### Mean nearest-neighbour distance and surface energy of films with (110) faces

The data set covers 10 films with (110) faces. For each of them the table gives the mean nearest-neighbour distance and surface energy, calculated with PET-MAD-S 1.6 in UPET.

| crystal | crystal structure | film | mean nearest-neighbour distance (Å) | surface energy (J/m²) |
|---|---|---|---|---|
| PbS(110) | rock salt | 16.7 Å | 2.780 | 0.3 |
| AlBAs2(110) | C2/m | 3.5 Å | 1.992 | 0.8 |
| TiTa2W2C5(110) | I4/mmm | 4.4 Å | 2.159 | 1.5 |
| Ra(110) | bcc | 7.2 Å | 4.614 | 0.2 |
| Ac(110) | fcc | 5.9 Å | 3.919 | 0.7 |
| Li2ZnGe(110) | F-43m | 4.3 Å | 2.527 | 0.7 |
| NbC(110) | zinc blende | 5.1 Å | 2.027 | 2.2 |
| ZrOs(110) | CsCl type | 11.6 Å | 2.769 | 2.6 |
| Na3Bi(110) | Fm-3m | 13.4 Å | 3.187 | 0.4 |
| PbSe(110) | rock salt | 8.6 Å | 2.857 | 0.3 |

I find the largest mean nearest-neighbour distance for Ra(110) (4.614 Å) and the smallest mean nearest-neighbour distance for AlBAs2(110) (1.992 Å). On the whole, a larger mean nearest-neighbour distance goes with a lower surface energy in this table.

This does not hold for Ac(110) and PbS(110): Ac(110) has the larger mean nearest-neighbour distance of the two, 3.919 Å against 2.780 Å, and still the higher surface energy, 0.7 J/m² against 0.3 J/m². AlBAs2(110) and NbC(110) have nearly the same mean nearest-neighbour distance (1.992 Å and 2.027 Å), but clearly different surface energy: 0.8 J/m² against 2.2 J/m².